Ionisation energy, electron affinity and band gap of films with (11-20) faces

The ionisation energy, electron affinity and band gap of 7 films with (11-20) faces were calculated with PBE+D3(BJ) in GPAW and are tabulated below. Before these calculations, the structures were relaxed with r2SCAN.

\begin{tabular}{lrrrrr}
\hline
crystal & crystal structure & film & ionisation energy (eV) & electron affinity (eV) & band gap (eV) \\
\hline
MgCdSe2(11-20) & R3m & 10.8 Å & 5.92 & 4.04 & 1.9 \\
Zn2CdSeS2(11-20) & P3m1 & 7.9 Å & 5.86 & 3.96 & 1.9 \\
Si2GeSn(11-20) & R3m & 4.1 Å, H-capped & 4.98 & 2.92 & 2.1 \\
KInS2(11-20) & R-3m & 7.9 Å & 5.20 & 2.75 & 2.4 \\
MgTe(11-20) & wurtzite & 13.8 Å & 5.84 & 3.19 & 2.7 \\
MgSe(11-20) & wurtzite & 8.4 Å & 6.26 & 3.35 & 2.9 \\
MgSiO3(11-20) & R3c & 9.7 Å & 6.40 & 2.72 & 3.7 \\
\hline
\end{tabular}

Electron affinity and band gap tend to move in opposite directions, a larger electron affinity mostly going with a smaller band gap. MgSe(11-20) departs from this: its electron affinity is larger than that of Si2GeSn(11-20) (3.35 eV against 2.92 eV), yet its band gap is larger (2.9 eV against 2.1 eV). The electron affinity averages 3.78 eV among the 3 crystals that contain selenium and 2.90 eV among the rest. The electron affinity of KInS2(11-20) (2.75 eV) is close to that of MgSiO3(11-20) (2.72 eV), while the band gap is 2.4 eV and 3.7 eV respectively. The electron affinity ranges from 2.72 eV for MgSiO3(11-20) to 4.04 eV for MgCdSe2(11-20).